### Table of calculated band gaps for crystals that contain oxygen

Listed below are the band gaps of 20 crystals that contain oxygen, as calculated with SCAN using VASP. Structural relaxation was carried out with PBE before the calculations reported here. The column for the mean atomic mass contains no calculated results, since this quantity is determined by the formula.

| crystal | structure | mean atomic mass (u) | band gap (eV) |
|---|---|---|---|
| HfGeO4 | I4_1/a | 52.5 | 4.5 |
| NaInO2 | P4mm | 42.5 | 0.0 |
| Ba2Hf2SO5 | Pmmm | 74.4 | 2.6 |
| HfTiO4 | P2/c | 48.4 | 3.2 |
| HfSnPb2O6 | Pmm2 | 80.8 | 2.7 |
| MnPd6O8 | Fm-3m | 54.8 | 0.0 |
| Si3Se2O4 | C2 | 34.0 | 3.0 |
| LaAlO3 | cubic perovskite | 42.8 | 4.0 |
| ScZn3InO6 | R3m | 41.1 | 1.6 |
| BaCO3 | Pnma | 39.5 | 4.8 |
| SrLi8CdB4O12 | P2/m | 18.9 | 4.0 |
| CdTiO3 | R3c | 41.7 | 3.0 |
| SiGe2SnO8 | P2 | 35.0 | 2.4 |
| K2TaNbO6 | Fm-3m | 44.8 | 2.1 |
| Ca2Bi2O5 | P2_1/c | 64.2 | 2.2 |
| ZrTi3O8 | P-4m2 | 30.2 | 2.5 |
| LuScO3 | Pnma | 53.6 | 5.1 |
| TiSiO4 | Cmmm | 23.3 | 1.5 |
| FeAgTeO | R3m | 76.8 | 0.0 |
| RbKNb2O6 | P4mm | 40.6 | 2.0 |

Comparable values of the mean atomic mass are obtained for NaInO2 and CdTiO3 (42.5 u and 41.7 u). Their band gaps, however, are clearly different: 0.0 eV for NaInO2 and 3.0 eV for CdTiO3. Within this set, the mean atomic masses and band gaps show no evident correlation.